The following table gives the band gap, formation energy and mean nearest-neighbour distance for 13 crystals that contain lutetium. Every entry is the result of an SCAN calculation performed with VASP 6.6.1.

```
crystal       structure  band gap (eV)  formation energy (eV/atom)  mean nearest-neighbour distance (Å)
LuSc2AlO6         P-6m2          3.959                      −3.622                                 2.00
LuTaO4             P2_1          3.650                      −3.484                                 2.02
LaLuMgO4           I4mm          3.357                      −3.440                                 2.04
LuGaO3              R3m          1.849                      −2.536                                 2.06
LaLuF6             P2/m          7.495                      −4.395                                 2.24
LuIr3B2          P6/mmm          0.000                      −0.793                                 2.33
LuScAl2S6        P2_1/c          1.235                      −1.601                                 2.35
Lu3AlC            Pm-3m          0.000                      −0.555                                 2.55
Lu3TlC            Pm-3m          0.000                      −0.707                                 2.56
Lu3InC            Pm-3m          0.000                      −0.724                                 2.56
LuAuSn     half-Heusler          0.266                      −1.065                                 2.83
LuTe            WC type          0.000                      −1.178                                 3.03
RbLuAsI             R3m          2.469                      −1.356                                 3.04
```

I find that formation energy and band gap tend to move in opposite directions: where the formation energy is higher, the band gap is usually smaller. Consider LuAuSn and LuTe. The formation energy is −1.065 eV/atom for LuAuSn and −1.178 eV/atom for LuTe, so LuAuSn has the higher formation energy. Its band gap, however, is larger: 0.266 eV, as against 0.000 eV.